For 15 crystals of two elements, we calculated the Fermi velocity and volume per atom with PBEsol, using VASP, and collect the results here.

```
crystal    structure  mean Fermi velocity (×10⁵ m/s)  volume per atom (Å³)
PtSb     zinc blende                            8.10                26.006
NbMo2          P-3m1                            7.58                15.955
Al3Pt          P-6m2                            7.17                15.628
CrMo            Cmmm                            5.56                13.401
PtB        NiAs type                            5.47                10.845
YAl        CsCl type                            5.43                22.645
ZrAu          P4/nmm                            4.86                19.321
HfRu3     Cu3Au type                            4.52                14.803
MgZr            R-3m                            4.31                21.718
V3Re          P4/mmm                            4.02                13.232
TiCo            R-3m                            3.75                12.960
TiRh          P4/nmm                            2.97                14.961
TiAl            R-3m                            2.95                16.305
CoRu            Cmcm                            2.55                11.656
ErSb       rock salt                            0.76                28.796
```

No clear link between Fermi velocity and volume per atom appears in these data.